### Calculated band gap on the k-point mesh and maximum atomic spin moment of crystals that contain beryllium

Using VASP with r2SCAN, I calculated the band gap on the k-point mesh and maximum atomic spin moment of 18 crystals that contain beryllium, and these are the values. The geometries used here had been relaxed with PBE+U in advance. Gaps under 0.1 eV are given as zero.

| crystal | gap on the k-point mesh (eV) | max. spin moment of an atom (μB) |
|---|---|---|
| CrBe2O4 (Pbam) | 0.55 | 2.02 |
| CsMnBe3F9 (P-6c2) | 4.44 | 4.65 |
| CsBe3NiF9 (P-6c2) | 3.55 | 1.79 |
| KMnBeF6 (P2_1/m) | 2.01 | 3.76 |
| BeCo2O4 (spinel) | 1.82 | 0.00 |
| KMnBe3F9 (P-6c2) | 4.31 | 4.65 |
| NaMnBe3F9 (P-6c2) | 4.32 | 4.65 |
| Mn2BeGeO4 (C222_1) | 1.82 | 4.37 |
| VCrBeO4 (P2_1/c) | 0.79 | 2.88 |
| BeNi2O4 (spinel) | 0.00 | 1.05 |
| CsCrBeF6 (P2_1/m) | 2.46 | 2.86 |
| Mn5Be3Co4O16 (C2) | 0.64 | 4.42 |
| NaBe3FeF9 (P-6c2) | 1.07 | 3.73 |
| KBe3NiF9 (P-6c2) | 3.60 | 1.79 |
| BaBe2FeO4 (P-62c) | 1.92 | 3.56 |
| BaV2Be2O8 (P-3m1) | 3.41 | 0.00 |
| RbBe3FeF9 (P1) | 1.29 | 3.73 |
| NaBe3NiF9 (P-6c2) | 3.57 | 1.79 |

I find no clear link between the band gap on the k-point mesh and the maximum atomic spin moment in this set. Split by whether they contain manganese, the crystals give mean maximum atomic spin moments of 4.42 μB (the 6 that do) and 2.10 μB (the rest).